**On the surface energy and work function of films that contain bismuth**

For 10 films that contain bismuth, the surface energy and work function were computed with GPAW using PBEsol. The values are collected in the table below.

| crystal | crystal structure | film | surface energy (J/m²) | work function (eV) |
|---|---|---|---|---|
| Zr2GaBi(010) | Amm2 | 5.9 Å | 1.670 | 3.87 |
| CuAuBi(100) | P4/nmm | 6.3 Å | 0.849 | 4.50 |
| GaRu2Bi(001) | P2_1 | 5.1 Å | 0.801 | 4.08 |
| CeBiS2O(100) | P4/nmm | 6.0 Å | 0.795 | 3.95 |
| Cu2SnBi(11-20) | P-6m2 | 8.5 Å | 0.789 | 4.49 |
| PdPtBiSb(11-20) | P3m1 | 8.4 Å | 0.765 | 4.40 |
| BaAgBi(11-20) | P6_3/mmc | 7.4 Å | 0.713 | 3.64 |
| Sr4BiSb(100) | I4mm | 7.5 Å | 0.543 | 2.71 |
| PbBi(001) | rock salt | 12.8 Å | 0.273 | 3.92 |
| GeBiTe2(110) | P2/m | 6.2 Å | 0.216 | 4.32 |

No crystal in the table exceeds Zr2GaBi(010) in surface energy (1.670 J/m²), and none falls below GeBiTe2(110) (0.216 J/m²). Ordering the crystals by work function does not bring any clear order into their values of surface energy.